The table lists the lattice parameter a, density, density of states near the Fermi level and Fermi velocity of 10 crystals with the half-Heusler structure, calculated with LDA in Quantum ESPRESSO 7.5.

```
crystal   a (Å)  density (g/cm³)  DOS within 0.2 eV of the Fermi level (states/eV per atom)  mean Fermi velocity (×10⁵ m/s)
CoWSi    5.4638             11.0                                                      1.357                           2.299
PtRhSi   5.5633             12.6                                                      0.312                           9.296
PtIrSi   5.5863             15.8                                                      0.281                          10.977
HfCoSi   5.6722              9.7                                                      1.721                           1.646
MgNiSb   5.9466              6.5                                                      0.454                           7.050
MgPdSb   6.2057              7.0                                                      0.398                           8.345
MgPtSb   6.2209              9.4                                                      0.406                           8.134
LiMgSb   6.2228              4.2                                                      0.200                           5.881
MgAuSb   6.3916              8.7                                                      0.178                           7.109
MgAgSb   6.4022              6.4                                                      0.157                           7.385
```

The density of states near the Fermi level ranges from 0.157 states/eV per atom for MgAgSb to 1.721 states/eV per atom for HfCoSi. A tendency is seen for the lattice parameter a to be smaller where the density of states near the Fermi level is higher. An exception to this tendency is MgNiSb: its density of states near the Fermi level is higher than that of PtRhSi (0.454 states/eV per atom against 0.312 states/eV per atom), yet its lattice parameter a is larger (5.9466 Å against 5.5633 Å). The 4 crystals that contain silicon have a mean density of states near the Fermi level of 0.918 states/eV per atom, the remaining ones a mean of 0.299 states/eV per atom. The series MgNiSb 0.454 states/eV per atom, MgPdSb 0.398 states/eV per atom, MgPtSb 0.406 states/eV per atom differs only in one element, taken from successive periods of the same group. The density of states near the Fermi level changes direction along the series.

It is usually found that LDA gives slightly smaller volumes than measured, and therefore slightly higher densities.